Table of distance to the site's neighbours and change in volume per atom for point defects in crystals that contain silicon

The table lists the distance to the site's neighbours and change in volume per atom of 12 point defects in crystals that contain silicon, as calculated with PBEsol in GPAW 26.7.0.

| crystal | crystal structure | defect | mean distance to neighbours (Å) | change in volume (%) |
|---|---|---|---|---|
| HfSi2 | Cmcm | 25% Ge | 2.707 | 2.357 |
| SiGe2 | C2/m | 25% Al | 2.464 | 2.076 |
| SiGe6Sn5 | P3m1 | 20% Sb | 2.707 | 2.034 |
| Ta2W2Si5Ge3 | Pm | 20% Al | 2.712 | 1.492 |
| SiSn | P-6m2 | 12.5% Pb | 2.698 | 1.049 |
| Ti2TaSiC2 | P3m1 | 25% Ga | 2.787 | 0.961 |
| SiC | Amm2 | Ga-doped, +3% biaxial strain in the (001) plane, cell of 32 atoms | 2.112 | 0.838 |
| Si2Ge2SnC | P3m1 | 25% Ga | 2.450 | 0.790 |
| SiGe3 | P6_3mc | 4.17% Al, −1.6% biaxial strain in the (0001) plane | 2.414 | 0.537 |
| Si3Ge | Cmcm | 8.33% P | 2.386 | -0.906 |
| Sr5Si2Se | P4/mmm | 20% La | 3.278 | -4.827 |
| ZrSi | Pnma | 25% W | 2.661 | -5.552 |

There is no clear tendency linking the distance to the site's neighbours to the change in volume per atom here. The largest change in volume per atom in the table belongs to HfSi2 with 25% Ge, at 2.357 %, and the smallest to ZrSi with 25% W, at -5.552 %.